### Point defects in crystals that contain carbon: outward shift of the neighbours, defect formation energy and maximum shift of a host atom

Below are 7 point defects in crystals that contain carbon. For each, outward shift of the neighbours, defect formation energy and maximum shift of a host atom were calculated with PET-MAD-S 1.6, using UPET 0.3.1.

```
crystal     crystal structure                                                               defect  mean outward shift of neighbours (Å)  defect formation energy (eV)  max. shift of a host atom (Å)
W2C                     P-31m                            C vacancy (site 2 of 2), cell of 26 atoms                                 -0.06                           0.6                           0.06
Ta3NbC4                I4/mmm                                         Nb vacancy, cell of 31 atoms                                 -0.01                           3.9                           0.09
Nb2CN                   P-3m1  N vacancy, +2% biaxial strain in the (0001) plane, cell of 35 atoms                                  0.02                           2.1                           0.08
ZrHfC2                 P4/mmm                                         Zr vacancy, cell of 31 atoms                                  0.08                           9.0                           0.09
Ti2InC               P6_3/mmc                                         Ti vacancy, cell of 31 atoms                                  0.08                           4.6                           0.09
Si15C                    Amm2                          Si vacancy (site 8 of 11), cell of 31 atoms                                  0.16                           3.3                           0.56
Si6GeSn3C2                 P3                     Si-on-C antisite (site 1 of 2), cell of 36 atoms                                  0.34                           0.2                           0.34
```

Sorted by outward shift of the neighbours, the crystals show a mostly rising maximum shift of a host atom. A crystal with a larger outward shift of the neighbours usually has a larger maximum shift of a host atom. The N vacancy in Nb2CN and the Nb vacancy in Ta3NbC4 break the trend. The outward shift of the neighbours is larger for the N vacancy in Nb2CN (0.02 Å) than for the Nb vacancy in Ta3NbC4 (-0.01 Å). The maximum shift of a host atom is smaller for the N vacancy in Nb2CN (0.08 Å) than for the Nb vacancy in Ta3NbC4 (0.09 Å). The Si vacancy in Si15C has the largest maximum shift of a host atom in the table, 0.56 Å. The smallest maximum shift of a host atom belongs to the C vacancy in W2C, with 0.06 Å. The defects carry no charge. Their energies assume atoms are exchanged with the pure elements.